Calculations with PBEsol in VASP were carried out for 9 crystals of space group Pnma. The table gives the resulting minimum optical phonon frequency, volume per atom and maximum zone-centre phonon frequency without LO shift.

| crystal | min. optical phonon at Γ (cm⁻¹) | volume per atom (Å³) | max. phonon at Γ, no LO shift (cm⁻¹) |
|---|---|---|---|
| ScHO2 | 104.5 | 9.66 | 2898 |
| CaH2 | 126.8 | 11.42 | 1141 |
| ZrPdSi | 110.0 | 16.08 | 367 |
| LiO | 88.8 | 8.06 | 876 |
| ZnSiO3 | 138.1 | 8.32 | 816 |
| CuAsS | 41.6 | 18.93 | 366 |
| KNaSe | 61.6 | 27.55 | 194 |
| BaBr2 | 28.2 | 32.74 | 133 |
| Mg2SiO4 | 98.9 | 10.37 | 965 |

In general, the maximum zone-centre phonon frequency without LO shift is lower where the volume per atom is larger, with some exceptions. One departure from the trend concerns CaH2 and ZnSiO3. With a volume per atom of 11.42 Å³, CaH2 lies above ZnSiO3 at 8.32 Å³, but its maximum zone-centre phonon frequency without LO shift, 1141 cm⁻¹, is higher than that of ZnSiO3, 816 cm⁻¹. Dividing the table into the 4 crystals that contain oxygen and the remainder gives mean maximum zone-centre phonon frequencies without LO shift of 1389 cm⁻¹ and 440 cm⁻¹, respectively.